For 12 sheets that contain oxygen, the minimum direct gap, ionisation energy and electron affinity were calculated at the HSE06@PBE level using GPAW 26.7.0. The results are collected in the following table. The geometries used here come from an earlier relaxation with PBEsol.

| crystal | minimum direct gap (eV) | ionisation energy (eV) | electron affinity (eV) |
|---|---|---|---|
| HfSnO3 | 5.000 | 6.19 | 1.53 |
| SnSiO3 | 4.904 | 6.33 | 1.63 |
| PdSeO3 | 3.010 | 6.45 | 3.70 |
| W3MoO8 | 2.632 | 6.78 | 4.71 |
| WMoO4 | 2.562 | 6.85 | 4.91 |
| As2O3 | 5.463 | 6.92 | 1.46 |
| PbSeO3 | 2.476 | 7.08 | 5.02 |
| YClO | 6.706 | 8.46 | 1.73 |
| In2Cd2O5 | 2.054 | 8.88 | 6.84 |
| SnO2 | 4.897 | 9.70 | 5.31 |
| ZrMo2O8 | 5.193 | 9.99 | 4.89 |
| ZrTe2O8 | 4.762 | 10.40 | 5.66 |

The ionisation energy and the electron affinity tend to rise together: where the ionisation energy is higher, the electron affinity is usually larger too. Compare As2O3 and PdSeO3: the ionisation energy is 6.92 eV for As2O3 and 6.45 eV for PdSeO3, so As2O3 has the higher ionisation energy. Its electron affinity, however, is smaller: 1.46 eV against 3.70 eV. The largest electron affinity in the table belongs to In2Cd2O5, with 6.84 eV. The smallest belongs to As2O3, with 1.46 eV.